## Calculated volume per atom and density of crystals of two elements

MACE 0.3.16 calculations at the MACE-MPA-0 level gave the volume per atom and density of 10 crystals of two elements shown in the table. Unlike the other columns, the mean atomic mass is not calculated but taken from the formula.

| crystal | mean atomic mass (u) | volume per atom (Å³) | density (g/cm³) |
|---|---|---|---|
| La3Sn4 (Cmcm) | 127.37 | 31.0 | 6.8 |
| YTe (NiAs type) | 108.25 | 29.8 | 6.0 |
| Ni3Sn4 (C2/m) | 92.99 | 18.3 | 8.4 |
| LaP (NiAs type) | 84.94 | 28.3 | 5.0 |
| TiCd (P4/nmm) | 80.14 | 19.2 | 6.9 |
| CaSe (zinc blende) | 59.52 | 36.5 | 2.7 |
| SiGe (I2_12_12_1) | 50.36 | 21.7 | 3.9 |
| GeS2 (rutile) | 45.58 | 20.9 | 3.6 |
| Mg3As2 (Pn-3m) | 44.55 | 24.4 | 3.0 |
| ZrO2 (P3_121) | 41.07 | 25.8 | 2.6 |

The density is highest for Ni3Sn4 (8.4 g/cm³) and lowest for ZrO2 (2.6 g/cm³). The mean atomic mass and the density tend to increase together: crystals with a higher mean atomic mass mostly have a higher density. The trend is broken by La3Sn4 and Ni3Sn4. With 127.37 u, La3Sn4 has a higher mean atomic mass than Ni3Sn4 with 92.99 u, but the density of La3Sn4 (6.8 g/cm³) is lower than that of Ni3Sn4 (8.4 g/cm³). Although the atoms of La3Sn4 are heavier on average, La3Sn4 is less dense than Ni3Sn4. This is because its volume per atom, 31.0 Å³, is larger than that of Ni3Sn4, 18.3 Å³, by a greater factor. The same kind of exception occurs for YTe and TiCd. Although YTe has the higher mean atomic mass of the two (108.25 u against 80.14 u), its density is lower: 6.0 g/cm³ against 6.9 g/cm³. Density is mean atomic mass over volume per atom. The atoms of YTe are heavier than those of TiCd, but the volume per atom of YTe (29.8 Å³ against 19.2 Å³) is larger by a greater factor, so YTe is less dense.